Calculated change in volume per atom and distance to the site's neighbours for scandium-doped crystals that contain tellurium

For 7 scandium-doped crystals that contain tellurium, the table reports the change in volume per atom and distance to the site's neighbours, computed at the r2SCAN+rVV10 level in the unnamed plane-wave code.

| crystal | crystal structure | defect | change in volume (%) | mean distance to neighbours (Å) |
|---|---|---|---|---|
| MoTe2 | P6_3/mmc | Sc-doped, cell of 24 atoms | 2.48 | 2.8364 |
| WTe2 | P6_3/mmc | Sc-doped, cell of 24 atoms | 2.12 | 2.8345 |
| In2Te3 | R-3m | Sc-doped, cell of 35 atoms | 0.57 | 2.9493 |
| Zr2TiWTe8 | P-1 | Sc-doped, cell of 36 atoms | 0.26 | 2.8629 |
| Ge2Sb2Te5 | P-3m1 | Sc-doped, cell of 36 atoms | −0.11 | 2.9482 |
| Sb2Te3 | R-3m | Sc-doped, cell of 35 atoms | −0.21 | 2.9560 |
| Ge2BiSbTe5 | R3m | Sc-doped, cell of 36 atoms | −0.70 | 2.9637 |

A larger distance to the site's neighbours goes, for most of the crystals, with a smaller change in volume per atom. One case that departs from this is Sc-doped MoTe2, whose distance to the site's neighbours of 2.8364 Å exceeds the 2.8345 Å of Sc-doped WTe2, while its change in volume per atom of 2.48 % is larger than the 2.12 % of Sc-doped WTe2. Averaged over the 3 crystals that contain antimony, the change in volume per atom is −0.34 %, while the remaining crystals average 1.36 %. Values of the change in volume per atom lie between −0.70 %, for Sc-doped Ge2BiSbTe5, and 2.48 %, for Sc-doped MoTe2.